Below: outward shift of the neighbours and defect formation energy for 12 zirconium vacancies, as calculated with SevenNet-l3i5+D3(BJ) in SevenNet 0.13.0.

```
crystal    crystal structure                                       defect  mean outward shift of neighbours (Å)  defect formation energy (eV)
ZrHfSe3S                P3m1                 Zr vacancy, cell of 23 atoms                                 0.238                           6.5
Zr3Se4S2               P-3m1  Zr vacancy (next to 6 Se), cell of 35 atoms                                -0.110                           6.9
ZrHfS4                  P2/m                 Zr vacancy, cell of 23 atoms                                -0.109                           7.2
ZrSnC2                  P3m1   Zr vacancy (site 3 of 4), cell of 47 atoms                                 0.350                           7.6
Zr2N2O                P2_1/m   Zr vacancy (4-fold site), cell of 39 atoms                                 0.097                          10.5
ZrHfO4                I4_1/a                 Zr vacancy, cell of 23 atoms                                 0.496                          14.4
Mg2ZrO4                 Imma                 Zr vacancy, cell of 27 atoms                                 0.212                          15.1
Zr2HfTiO8                I-4   Zr vacancy (4-fold site), cell of 23 atoms                                 0.223                          16.0
ZrO2                P4_2/nmc                 Zr vacancy, cell of 47 atoms                                 0.053                          16.3
ZrSiO4                I4_1/a                 Zr vacancy, cell of 23 atoms                                 0.113                          16.4
Zr2SiGeO8                I-4   Zr vacancy (site 1 of 2), cell of 23 atoms                                 0.195                          16.6
Zr3GeO8                I-42m   Zr vacancy (4-fold site), cell of 23 atoms                                 0.062                          16.8
```

Across these crystals, the defect formation energy showed no clear dependence on the outward shift of the neighbours. The outward shift of the neighbours was largest for the Zr vacancy in ZrHfO4 (0.496 Å) and smallest for the Zr vacancy in Zr3Se4S2 (-0.110 Å). Energies of the neutral defects were referenced to the pure elements, with which atoms were exchanged.